**Calculated density, mean nearest-neighbour distance and formation energy of crystals that contain molybdenum**

Using GPAW 26.7.0 with LDA, I obtained the density, mean nearest-neighbour distance and formation energy of 11 crystals that contain molybdenum, listed in the table below.

```
crystal       structure  density (g/cm³)  mean nearest-neighbour distance (Å)  formation energy (eV/atom)
ZrMoS4            P-6m2            4.662                               2.4593                      -1.224
Ti4TaNbAl9Mo       Pmmm            5.455                               2.7538                      -0.350
WMoS4             P-6m2            6.647                               2.3810                      -1.076
MoTeS             P-3m1            7.003                               2.4897                      -0.645
Ti2NiMo         Heusler            7.626                               2.6064                      -0.314
Mo6Si2Ge          P-62m            9.084                               2.5360                      -0.198
TaWMoP3             P-6           10.660                               2.4442                      -0.794
HfMoC              P3m1           11.730                               2.1514                      -0.474
WMo           CsCl type           15.308                               2.7014                      -0.014
Ta2HgMo         Heusler           16.012                               2.8095                       0.262
AgIrWMo            Pmm2           16.343                               2.7271                       0.142
```

The formation energy ranges from -1.224 eV/atom for ZrMoS4 to 0.262 eV/atom for Ta2HgMo. Looking at the formation energies and mean nearest-neighbour distances together, a higher formation energy is mostly accompanied by a larger mean nearest-neighbour distance. The tendency does not hold for HfMoC and ZrMoS4. The formation energy of HfMoC is higher (-0.474 eV/atom, against -1.224 eV/atom for ZrMoS4). Its mean nearest-neighbour distance is smaller (2.1514 Å, against 2.4593 Å). The 3 crystals that contain sulfur have a mean formation energy of -0.982 eV/atom, compared with -0.217 eV/atom for the others.